# Table of formation energy and degree of spin polarisation near the Fermi level for crystals of three elements

The following table holds the formation energy and degree of spin polarisation near the Fermi level of 8 crystals of three elements. The values come from calculations in Quantum ESPRESSO with PBEsol. The column of mean atomic mass is derived from the formula alone.

```
crystal            formation energy (eV/atom)  mean atomic mass (u)  degree of spin polarisation (%)
CoNiSi (P6_3/mmc)                      −0.499                  48.6                             14.7
TiCrSe2 (P-3m1)                        −0.718                  64.5                             14.1
LaCo2As2 (I4/mmm)                      −0.757                  81.3                              4.2
LaCo2P2 (I4/mmm)                       −1.060                  63.7                             46.7
NaFeO2 (R-3m)                          −1.407                  27.7                              7.0
NbVO4 (Cmmm)                           −2.550                  34.6                             82.2
MnAl3O6 (R3)                           −2.693                  23.2                            100.0
LaTiO3 (P3m1)                          −2.950                  47.0                             97.3
```

The degree of spin polarisation near the Fermi level ranges from 4.2 % for LaCo2As2 to 100.0 % for MnAl3O6. The degree of spin polarisation near the Fermi level and the formation energy tend to move in opposite directions: where the degree of spin polarisation near the Fermi level is higher, the formation energy is mostly lower. CoNiSi and LaCo2As2 depart from this tendency. The degree of spin polarisation near the Fermi level of CoNiSi is higher (14.7 % against 4.2 %), but its formation energy is higher (−0.499 eV/atom against −0.757 eV/atom). Splitting the table gives 4 crystals that contain oxygen, with a mean degree of spin polarisation near the Fermi level of 71.6 %. The other crystals average 19.9 %.